## Calculated outward shift of the neighbours, gap between filled and empty levels and maximum shift of a host atom for point defects in crystals that contain aluminium

Below are calculated values of the outward shift of the neighbours, gap between filled and empty levels and maximum shift of a host atom for 7 point defects in crystals that contain aluminium, obtained with r2SCAN in the unnamed plane-wave code.

| crystal | crystal structure | defect | mean outward shift of neighbours (Å) | gap between filled and empty levels (eV) | max. shift of a host atom (Å) |
|---|---|---|---|---|---|
| Al3Ga3SbAs5 | P3m1 | Ga vacancy (next to 3 As and 1 Sb), cell of 47 atoms | -0.229 | 0.000 | 0.48 |
| AlIn2As3 | P3m1 | As vacancy (next to 1 Al and 3 In), cell of 23 atoms | -0.188 | 0.000 | 0.33 |
| ScAlIn2O4 | P-3m1 | Al-on-Sc antisite, cell of 32 atoms | -0.128 | 0.000 | 0.13 |
| ScAlGaInO6 | R3 | Al-on-Sc antisite, cell of 40 atoms | -0.127 | 3.775 | 0.18 |
| AlInAsP | P3m1 | Al vacancy, cell of 35 atoms | -0.063 | 0.000 | 0.54 |
| AlGa3In3Sb7 | R3m | In-on-Ga antisite (site 2 of 3), cell of 42 atoms | 0.129 | 0.000 | 0.16 |
| Al3BN4 | Cmc2_1 | B vacancy, cell of 31 atoms | 0.296 | 0.102 | 0.36 |

No consistent trend links the maximum shift of a host atom to the gap between filled and empty levels in these data. At one end of the range sits the Al vacancy in AlInAsP, whose maximum shift of a host atom is 0.54 Å, and at the other end sits the Al-on-Sc antisite in ScAlIn2O4, with 0.13 Å.